### Transverse speed of sound, longitudinal speed of sound, elastic constant C12 and minimum optical phonon frequency of crystals that contain gold

Using the unnamed code with PBE, we computed the transverse speed of sound, longitudinal speed of sound, elastic constant C12 and minimum optical phonon frequency of 13 crystals that contain gold. The table summarizes the results.

| crystal | structure | transverse speed of sound (km/s) | longitudinal speed of sound (km/s) | C12 (GPa) | min. optical phonon at Γ (cm⁻¹) |
|---|---|---|---|---|---|
| AuPS4 | I-4 | 1.71 | 3.09 | 0.78 | 79 |
| LiAuO | I4/mmm | 1.63 | 3.36 | 70.04 | 56 |
| InAuSn2 | P-3m1 | 1.18 | 2.57 | 36.90 | 51 |
| Ni2AuSn | P4/mmm | 1.84 | 4.09 | 87.60 | 56 |
| AuPtSn2 | P-3m1 | 1.47 | 3.30 | 79.93 | 51 |
| Co2Au | I4/mmm | 2.12 | 4.34 | 113.72 | 100 |
| CuAuSn2 | P-3m1 | 1.66 | 3.40 | 67.20 | 76 |
| ScGaAu2S4 | P-3m1 | 1.86 | 3.94 | 32.64 | 24 |
| AuRhSn2 | P-3m1 | 1.78 | 3.75 | 93.42 | 76 |
| ScAuSn | half-Heusler | 2.25 | 4.13 | 68.54 | 145 |
| TiAu2MoO6 | P4/mmm | 2.35 | 5.30 | 126.17 | −231 |
| InAuSb2 | P-4m2 | 0.98 | 2.77 | 30.70 | 35 |
| InAuSb2 | R3m | 0.71 | 2.68 | 42.87 | 24 |

Of all entries, TiAu2MoO6 has the highest elastic constant C12, at 126.17 GPa, and AuPS4 the lowest, at 0.78 GPa. On the whole, entries whose longitudinal speed of sound is higher also show a higher elastic constant C12.

ScGaAu2S4 runs against this trend: its longitudinal speed of sound is higher than that of AuPtSn2 (3.94 km/s against 3.30 km/s), yet its elastic constant C12, at 32.64 GPa, is lower than the 79.93 GPa of AuPtSn2. Mean elastic constant C12: 36.82 GPa for the 3 crystals that contain indium, 74.00 GPa for the others.

Imaginary phonon frequencies appear in the table as negative numbers. Their presence means this form of the structure is not stable.